This table summarizes lattice parameter a and Fermi velocity of 15 crystals of space group R3m that contain carbon, as computed at the rev-vdW-DF2 level with VASP.

```
crystal  a (Å)  mean Fermi velocity (×10⁵ m/s)
GePbTeC  3.309                          12.209
B2TeC    3.076                           8.258
GePbSeC  3.255                           7.626
HfGeSnC  3.720                           7.060
BeSnTeC  3.192                           7.023
Ta2GaC   3.094                           5.364
GePbCS   3.243                           5.313
GePbC2   3.438                           4.967
Nb2GaC   3.127                           4.680
GeSnC2   3.382                           4.225
MoGeSnC  3.127                           3.811
HfTiC    3.182                           3.161
V2GaC    2.908                           3.115
ZrPbSeC  3.732                           2.530
TiSiSnC  3.165                           2.333
```

Across the set, lattice parameter a spans 2.908 Å (V2GaC) to 3.732 Å (ZrPbSeC). Across these crystals, Fermi velocity does not follow lattice parameter a in any evident way.